## Data set: crystals of two elements and their elastic constant C11, elastic constant C33, elastic constant C13 and maximum zone-centre phonon frequency without LO shift

We consider 13 crystals of two elements. For each of them, elastic constant C11, elastic constant C33, elastic constant C13 and maximum zone-centre phonon frequency without LO shift were calculated with PET-MAD-S 1.6, using UPET 0.3.1.

\begin{tabular}{lrrrr}
\hline
crystal & C11 (GPa) & C33 (GPa) & C13 (GPa) & max. phonon at Γ, no LO shift (cm⁻¹) \\
\hline
Zn5Sn7 (I4mm) & 54 & 70 & 43 & 182.26 \\
GaCu2 (I4/mmm) & 120 & 164 & 108 & 203.87 \\
Cu2Ir (CdI2 type) & 358 & 270 & 106 & 239.66 \\
TaRu2 (P6\_422) & 300 & 451 & 159 & 240.36 \\
CdPd2 (P6\_3/mmc) & 160 & 181 & 92 & 308.18 \\
Al2Mo (I4/mmm) & 118 & 204 & 116 & 327.36 \\
ZnS (wurtzite) & 122 & 143 & 45 & 333.72 \\
Al3Mo (I4/mmm) & 158 & 271 & 59 & 395.72 \\
Al2S3 (R-3c) & 192 & 191 & 62 & 425.10 \\
Ta3C2 (P6\_3/mmc) & 366 & 456 & 166 & 672.48 \\
TiO2 (P4\_2/mnm) & 278 & 480 & 151 & 781.48 \\
Ge3N4 (P6\_3/m) & 294 & 416 & 100 & 899.24 \\
RbN3 (P4/mmm) & 29 & 70 & 13 & 2161.50 \\
\hline
\end{tabular}

Next we compare the elastic constant C33 with the elastic constant C13. Crystals with a higher elastic constant C33 mostly have a higher elastic constant C13 as well. Al3Mo and GaCu2 run against this tendency. Although Al3Mo has the higher elastic constant C33 (271 GPa, compared with 164 GPa for GaCu2), its elastic constant C13 of 59 GPa is lower than the 108 GPa of GaCu2. We find the same kind of exception for Ge3N4 and Al2Mo. Here Ge3N4 has the higher elastic constant C33, 416 GPa compared with 204 GPa. Its elastic constant C13 should then follow the tendency. Instead, the elastic constant C13 of Ge3N4 is lower, at 100 GPa compared with 116 GPa for Al2Mo.